Computed volume per atom and lattice parameter b for crystals of space group P2/m that contain carbon

For 11 crystals of space group P2/m that contain carbon, the volume per atom and lattice parameter b were calculated with SevenNet-l3i5 using SevenNet. The results are tabulated below.

```
crystal   volume per atom (Å³)   b (Å)
ReMoC2S2                  14.5  3.0186
TiTaV2C4                   9.9  3.0407
Ti6TaWC8                  10.4  3.0844
Hf2CN                     12.1  3.2493
SrNb2C2                   17.9  3.2950
Ti6P5C                    14.6  3.3675
Ta6P5C                    15.5  3.4108
Nb6P5C                    15.7  3.4522
Ge3C                      18.4  3.5348
Ge5C                      19.4  3.7116
Th3B2C3                   16.2  3.7727
```

A larger volume per atom tended to go with a larger lattice parameter b in this table. One case ran the other way: ReMoC2S2, with the larger volume per atom (14.5 Å³ against 10.4 Å³ for Ti6TaWC8), had a lattice parameter b of 3.0186 Å, smaller than the 3.0844 Å of Ti6TaWC8.

Another exception was found for SrNb2C2 and Ta6P5C. SrNb2C2 showed a larger volume per atom than Ta6P5C, 17.9 Å³ against 15.5 Å³, while its lattice parameter b was smaller, 3.2950 Å against 3.4108 Å. The 3 crystals that contain titanium had a mean volume per atom of 11.6 Å³. The others had a mean of 16.2 Å³.